### Summary of volume per atom and density in crystals of three elements

Below are 8 crystals of three elements with their volume per atom and density, all computed at the PBE+D3 level using CP2K.

```
crystal,volume per atom (Å³),density (g/cm³)
CuPS2 (Amm2),15.714,4.2
NaLiS (half-Heusler),19.142,1.8
Li2InSb (P4/mmm),19.764,5.3
NaLiSe (half-Heusler),21.872,2.8
La5SbN4 (C2/m),22.352,6.5
GaInSe3 (P6_3/mmc),25.378,5.5
BaLiBi (P-62m),33.992,5.8
BiSbTe3 (P2/m),34.101,6.9
```

As the density rises, the volume per atom mostly rises too, though not in every case. Despite a density of 4.2 g/cm³, higher than the 1.8 g/cm³ of NaLiS, CuPS2 has a volume per atom of 15.714 Å³, which is smaller than the 19.142 Å³ of NaLiS. Dividing the mean atomic mass by the volume per atom gives the density. For mass in u and volume in Å³, a factor of 1.6605 converts the result to g/cm³. For the 3 crystals that contain antimony, the mean density is 6.2 g/cm³, compared with 4.0 g/cm³ for all other entries. The highest density in the table belongs to BiSbTe3 (6.9 g/cm³), the lowest to NaLiS (1.8 g/cm³).